**Crystals of space group P3m1 that contain antimony: minimum direct gap, basal-plane lattice thermal conductivity at 300 K and maximum zone-centre phonon frequency without LO shift**

The table below gives the minimum direct gap, basal-plane lattice thermal conductivity at 300 K and maximum zone-centre phonon frequency without LO shift of 10 crystals of space group P3m1 that contain antimony, calculated with PBEsol in the unnamed plane-wave code.

| crystal | minimum direct gap (eV) | basal-plane lattice thermal conductivity at 300 K (W/(m K)) | max. phonon at Γ, no LO shift (cm⁻¹) |
|---|---|---|---|
| B3SbAsP | 1.47 | 199.52 | 755.44 |
| GaB2SbAs2 | 0.30 | 53.45 | 650.97 |
| Al5GaSb6 | 0.66 | 34.91 | 326.23 |
| Al6SbAs4P | 0.53 | 32.46 | 425.89 |
| AlIn2SbP2 | 0.18 | 31.46 | 419.32 |
| Al3SbAsP | 0.64 | 30.84 | 414.57 |
| Al6SbAs3P2 | 0.46 | 30.24 | 438.41 |
| AlGaSbP | 0.24 | 28.72 | 379.35 |
| Al6Sb2AsP3 | 0.56 | 27.55 | 442.00 |
| Al5InSb6 | 0.58 | 16.03 | 322.89 |

The minimum direct gap is largest for B3SbAsP and smallest for AlIn2SbP2, with values of 1.47 eV and 0.18 eV. Knowing the basal-plane lattice thermal conductivity at 300 K of a crystal here says little about its minimum direct gap.